Results for crystals of the CsCl type: lattice parameter a and density

Using VASP 6.6.1 at the r2SCAN level, we obtain the lattice parameter a and density of 6 crystals of the CsCl type, listed in the table. We compute the mean atomic mass from the formula rather than from the simulations.

\begin{tabular}{lrrr}
\hline
crystal & a (Å) & mean atomic mass (u) & density (g/cm³) \\
\hline
MgO & 2.6271 & 20.15 & 3.69 \\
CaO & 2.9104 & 28.04 & 3.78 \\
CuO & 2.5998 & 39.77 & 7.51 \\
SrO & 3.1094 & 51.81 & 5.72 \\
SnO & 3.1046 & 67.35 & 7.48 \\
CsAs & 4.2745 & 103.92 & 4.42 \\
\hline
\end{tabular}

Among the crystals, CsAs reaches the largest lattice parameter a with 4.2745 Å, while CuO shows the smallest lattice parameter a with 2.5998 Å. In most cases a larger lattice parameter a comes with a higher mean atomic mass. A comparison of MgO and CuO runs against this tendency. MgO has the larger lattice parameter a of the two (2.6271 Å against 2.5998 Å), while its mean atomic mass (20.15 u) is lower than that of CuO (39.77 u). Going down the group in the series MgO 2.6271 Å, CaO 2.9104 Å, SrO 3.1094 Å, we see the lattice parameter a increase step by step.